**Data set of formation energy and density for crystals of space group Cm**

This data set lists the formation energy and density of 10 crystals of space group Cm, all calculated with PBE+D3(BJ) in GPAW 26.7.0.

```
crystal,formation energy (eV/atom),density (g/cm³)
Hf3SeS5,-1.641,6.48
ZrHf3Se7S,-1.383,6.99
Hf3TeSe5,-1.243,7.78
Ti2SeS3,-1.213,3.99
TaW3S8,-1.018,7.80
Sc2Bi2Te3S3,-0.928,6.11
W4Se3S5,-0.810,8.60
Pt2SnSe5S,-0.397,8.12
Ge2SeS3,-0.340,3.42
BiSb5Te6Se3,-0.206,6.74
```

W4Se3S5 has the highest density in this set, 8.60 g/cm³, while Ge2SeS3 has the lowest, 3.42 g/cm³. Comparing the formation energy with the density across the table, no clear pattern appears.